The table lists the density, band gap and linear thermal expansion coefficient at 300 K of 16 crystals that contain iodine, as calculated with PBEsol in VASP.

| crystal | density (g/cm³) | band gap (eV) | linear thermal expansion at 300 K (×10⁻⁶/K) |
|---|---|---|---|
| NaIO4 (I4_1/a) | 4.2 | 1.8 | 36.1 |
| Na4I3Br (Pm-3m) | 3.7 | 3.7 | 45.8 |
| K3IO (Pm-3m) | 3.0 | 1.1 | 30.7 |
| Na4ICl3 (Pm-3m) | 2.7 | 4.4 | 48.8 |
| CuAgI2 (P-4m2) | 6.0 | 1.0 | 10.9 |
| SrI2 (fluorite) | 4.6 | 2.9 | 27.2 |
| Na2IBr (P4/mmm) | 3.6 | 3.8 | 45.3 |
| Rb4IBr3 (Pm-3m) | 3.5 | 4.0 | 41.9 |
| Rb4ICl3 (Pm-3m) | 3.0 | 4.3 | 46.2 |
| Cs3RbI4 (Pm-3m) | 3.8 | 3.8 | 40.2 |
| LiI (wurtzite) | 3.5 | 4.3 | 19.0 |
| Cu4I3Br (P-43m) | 5.9 | 0.9 | 14.2 |
| TlI (rock salt) | 6.7 | 1.8 | 35.1 |
| CsI (rock salt) | 3.9 | 3.9 | 40.5 |
| Cu2IBr (P-4m2) | 5.8 | 0.7 | 12.9 |
| Rb4I3Br (Pm-3m) | 3.6 | 3.9 | 44.0 |

The largest linear thermal expansion coefficient at 300 K in the table is found for Na4ICl3 (48.8 ×10⁻⁶/K), the smallest for CuAgI2 (10.9 ×10⁻⁶/K). The band gap is mostly larger where the linear thermal expansion coefficient at 300 K is larger. An exception is formed by Na4I3Br and LiI: the linear thermal expansion coefficient at 300 K of Na4I3Br (45.8 ×10⁻⁶/K) is larger than that of LiI (19.0 ×10⁻⁶/K), yet its band gap (3.7 eV) is smaller than that of LiI (4.3 eV). Averaged over the 3 crystals that contain copper, the linear thermal expansion coefficient at 300 K is 12.7 ×10⁻⁶/K. For the other crystals the average is 38.5 ×10⁻⁶/K.